Computed bulk modulus, shear modulus and maximum zone-centre phonon frequency without LO shift for crystals of three elements

We calculated the bulk modulus, shear modulus and maximum zone-centre phonon frequency without LO shift of 11 crystals of three elements with SevenNet-l3i5+D3(BJ) in SevenNet. The table collects the results.

```
crystal       structure  bulk modulus (GPa)  shear modulus (GPa)  max. phonon at Γ, no LO shift (cm⁻¹)
NbRhPb     half-Heusler               136.7                    9                                   159
Zn3Cd2Te5           R3m                44.3                   14                                   183
Sn2Se3S              Cm                29.8                   16                                   278
Zr2Hf3S10          C2/m                44.4                   28                                   344
ScTaCl8              P2                11.9                    7                                   406
ScNbCl8              P2                11.2                    7                                   406
Mo4SeS7            P3m1                60.9                   26                                   473
YInN2              C2/m               160.0                   84                                   541
GdY2N3            P-3m1               161.9                  105                                   544
BaTa2O6            Pbam               128.2                   65                                   810
ZnSiO3             Imm2               189.3                   82                                   846
```

The crystals with a higher bulk modulus mostly also have a higher shear modulus. Compared with Zr2Hf3S10, NbRhPb has the higher bulk modulus (136.7 GPa against 44.4 GPa), yet its shear modulus is lower, at 9 GPa against 28 GPa.